**Calculated formation energy, density, maximum atomic spin moment and mean nearest-neighbour distance for crystals that contain copper**

This table records the calculated formation energy, density, maximum atomic spin moment and mean nearest-neighbour distance for 8 crystals that contain copper. All calculations were done with PBEsol in VASP.

```
crystal              formation energy (eV/atom)  density (g/cm³)  max. spin moment of an atom (μB)  mean nearest-neighbour distance (Å)
RbVCuN2 (P-4m2)                         -0.3402              4.8                             0.839                               2.1580
Na4CuPdF8 (P-1)                         -2.1515              3.9                             0.690                               2.0331
Ni2CuAg (Heusler)                        0.2457              9.8                             0.186                               2.5134
Ni3Cu3Ag2Pd4 (P3m1)                      0.0627             10.6                             0.738                               2.4906
VCuSeS (Pmm2)                           -0.4323              4.8                             1.892                               2.2866
FeCuSn2O6 (R3)                          -1.3085              6.5                             3.873                               2.0118
NiCu (C2)                                0.0279              9.4                             0.221                               2.4594
ZnCd2CuO4 (P3m1)                        -0.9193              6.3                             0.310                               2.0375
```

The formation energy ranged from -2.1515 eV/atom for Na4CuPdF8 to 0.2457 eV/atom for Ni2CuAg, so these two crystals had the lowest and the highest formation energy in the set. Crystals with a higher formation energy mostly had a larger mean nearest-neighbour distance as well. The tendency did not hold for RbVCuN2 and VCuSeS. Although the formation energy of RbVCuN2 was higher (-0.3402 eV/atom, compared with -0.4323 eV/atom), its mean nearest-neighbour distance came out smaller (2.1580 Å, compared with 2.2866 Å).